# Computed band gap and volume per atom for a set of crystals of space group C2/c

The table lists the band gap and volume per atom of 9 crystals of space group C2/c, calculated with r2SCAN in GPAW.

```
crystal    band gap (eV)  volume per atom (Å³)
MgVF5                1.1                12.374
PtP2                 0.3                16.950
SrC2                 2.5                19.298
MgC2                 3.3                12.155
SiGe                 0.7                21.465
LiNbSe3              0.0                22.224
TiGe2O6              3.7                12.952
SiGe2SnO8            2.7                 9.577
NiP2                 0.5                14.741
```

Volume per atom ranges from 9.577 Å³ for SiGe2SnO8 to 22.224 Å³ for LiNbSe3. As a rule, a larger volume per atom goes with a smaller band gap, though not in every case. An exception: SrC2, with volume per atom 19.298 Å³, has a band gap of 2.5 eV, while NiP2, with volume per atom 14.741 Å³, has 0.5 eV. So SrC2 has the larger volume per atom, but its band gap is larger.